For 9 crystals of space group P-4m2, the table gives density, maximum zone-centre phonon frequency without LO shift and minimum optical phonon frequency. The values come from PET-OMAD-S calculations run in UPET 0.3.1.

| crystal | density (g/cm³) | max. phonon at Γ, no LO shift (cm⁻¹) | min. optical phonon at Γ (cm⁻¹) |
|---|---|---|---|
| HfTiSe4 | 6.847 | 241 | -77 |
| CsKMgS2 | 2.918 | 277 | 44 |
| Al3InSb2As2 | 4.487 | 341 | 53 |
| Al3InAs4 | 4.262 | 370 | 53 |
| GaBSb2 | 5.920 | 514 | 80 |
| Al2PN | 2.779 | 533 | 212 |
| RbTiCuN2 | 4.590 | 540 | 64 |
| Hf3WO8 | 11.138 | 658 | 52 |
| KLiH2S2 | 1.592 | 2536 | -245 |

The minimum optical phonon frequency is highest for Al2PN and lowest for KLiH2S2, at 212 cm⁻¹ and -245 cm⁻¹ respectively. In this table, minimum optical phonon frequency and maximum zone-centre phonon frequency without LO shift show no clear relation. For the 3 entries that contain aluminium, the mean minimum optical phonon frequency comes to 106 cm⁻¹, while the rest come to -14 cm⁻¹. Phonon frequencies are listed below, with imaginary frequencies shown as negative values. A structure with any of these is not stable in the form given.